For 9 point defects in crystals that contain silicon, the maximum shift of a host atom, density of states near the Fermi level and outward shift of the neighbours below were calculated with PBE using GPAW.

```
crystal     crystal structure                                                defect  max. shift of a host atom (Å)  DOS within 0.4 eV of the Fermi level (states/eV per atom)  mean outward shift of neighbours (Å)
Si2Ge5Sn                 P3m1  Si vacancy (next to 1 Ge and 3 Sn), cell of 31 atoms                          0.301                                                       0.18                                 -0.22
Ta2Si            antifluorite                          Si vacancy, cell of 23 atoms                          0.473                                                       0.72                                 -0.18
Si2GeC                  P-4m2                           C vacancy, cell of 31 atoms                          0.309                                                       0.27                                 -0.17
TiTaSi4                P2_1/m                          Ti vacancy, cell of 23 atoms                          0.154                                                       0.31                                 -0.10
ZrTiSi4                  Amm2                          Ti vacancy, cell of 29 atoms                          0.157                                                       0.26                                 -0.09
Si3Ge4C                  P3m1            Si vacancy (site 1 of 3), cell of 31 atoms                          0.378                                                       0.15                                 -0.08
W3MoSi8                  P2/m             W vacancy (site 1 of 2), cell of 23 atoms                          0.082                                                       0.13                                 -0.06
Si5Ge2SnC4               P3m1     Si-on-Ge antisite (3-fold site), cell of 36 atoms                          0.050                                                       0.16                                 -0.04
La2SiGe                  Amm2            La vacancy (7-fold site), cell of 31 atoms                          0.142                                                       0.80                                  0.04
```

The outward shift of the neighbours mostly falls as the maximum shift of a host atom rises, being smaller in crystals whose maximum shift of a host atom is larger. Against this, the Si vacancy in Si3Ge4C has a larger maximum shift of a host atom than the Si vacancy in Si2Ge5Sn (0.378 Å against 0.301 Å) but a larger outward shift of the neighbours (-0.08 Å against -0.22 Å). The Si vacancy in Ta2Si has the largest maximum shift of a host atom in the table (0.473 Å), the Si-on-Ge antisite in Si5Ge2SnC4 the smallest maximum shift of a host atom (0.050 Å).